# Shear modulus and elastic constant C13 of crystals of three elements

For this report, 9 crystals of three elements were studied. Their shear modulus and elastic constant C13, as calculated with PBEsol in the unnamed plane-wave code, are shown in the table.

```
crystal	structure	shear modulus (GPa)	C13 (GPa)
ZnNiGe2	P-3m1	41	54
Ta2Al5Pt	P4/mmm	63	100
Al3InO6	R3	116	111
Ni3Cu3Sn2	P-6m2	58	120
TaCo6W	P-6m2	149	171
Al2GaCo3	P4/mmm	109	148
GaRh5P	P4/mmm	93	198
Zn4BeSe5	I-4	33	54
AlInP2	P-4m2	38	60
```

When the crystals are compared, those with a higher shear modulus usually also show a higher elastic constant C13, though there may be exceptions. Al3InO6 and GaRh5P go against this tendency. Al3InO6 has the higher shear modulus of the two (116 GPa against 93 GPa), but its elastic constant C13 (111 GPa) is lower than that of GaRh5P (198 GPa).